Data on crystals that contain oxygen: band gap, mean nearest-neighbour distance and density

Calculated with SCAN in VASP, the band gap, mean nearest-neighbour distance and density of 10 crystals that contain oxygen are set out below. Unlike the other values, the mean atomic mass is fixed by the formula and was not calculated.

```
crystal        structure  mean atomic mass (u)  band gap (eV)  mean nearest-neighbour distance (Å)  density (g/cm³)
LaYAl2O6             R32                  37.8            5.1                               1.9850            5.985
KBrO3                R3m                  33.4            4.0                               1.9104            3.378
SnSiO4             F-43m                  35.1            3.7                               1.6553            2.634
SrZr2PbO6         P4/mmm                  57.3            3.4                               2.2413            6.680
GeSnO4              Pmmm                  42.6            1.4                               1.9477            6.553
WMoO6               C2/m                  47.0            0.6                               1.8944            6.064
Nb3WO8              Immm                  49.2            0.0                               1.9948            6.938
LaTiAl2O6          P-3m1                  33.7            0.0                               1.9214            4.856
BaSrTiNbO6         F-43m                  46.2            0.0                               2.1671            5.885
LiAgO       half-Heusler                  43.6            0.0                               2.3093            5.728
```

Of the crystals listed, Nb3WO8 has the highest density (6.938 g/cm³) and SnSiO4 the lowest density (2.634 g/cm³). Crystals with a higher density tend to have a higher mean atomic mass as well. The tendency does not hold for LaYAl2O6 and LiAgO. Here the crystal with the higher density, LaYAl2O6 (5.985 g/cm³ against 5.728 g/cm³), has the lower mean atomic mass (37.8 u against 43.6 u). Density equals the mean atomic mass divided by the volume per atom. For LiAgO the volume per atom is 12.6 Å³ and for LaYAl2O6 it is 10.5 Å³, and this outweighs the heavier atoms of LiAgO, making it the less dense crystal.